## Single layers and their calculated maximum atomic spin moment and band gap

Let's start with the table. It holds the maximum atomic spin moment and band gap of 6 single layers, all computed with LDA (VWN) in FLEUR MaX-R8.1. The geometry of each crystal comes from an earlier relaxation with PBE+D3(BJ).

| crystal | max. spin moment of an atom (μB) | band gap (eV) |
|---|---|---|
| TiVTe4 | 0.9 | 0.00 |
| TaVTe4 | 1.0 | 0.00 |
| Ce2TeI2 | 1.0 | 0.00 |
| NiBr2 | 1.3 | 0.43 |
| MnBi2Te2Se2 | 4.2 | 0.26 |
| MnBi2Te4 | 4.2 | 0.42 |

As a rough pattern, crystals with a larger band gap also tend to have a larger maximum atomic spin moment, though not every pair follows it. Not every pair fits. For NiBr2 the band gap is 0.43 eV and for MnBi2Te2Se2 it is 0.26 eV, so NiBr2 is ahead there. Its maximum atomic spin moment, however, is smaller: 1.3 μB for NiBr2, 4.2 μB for MnBi2Te2Se2.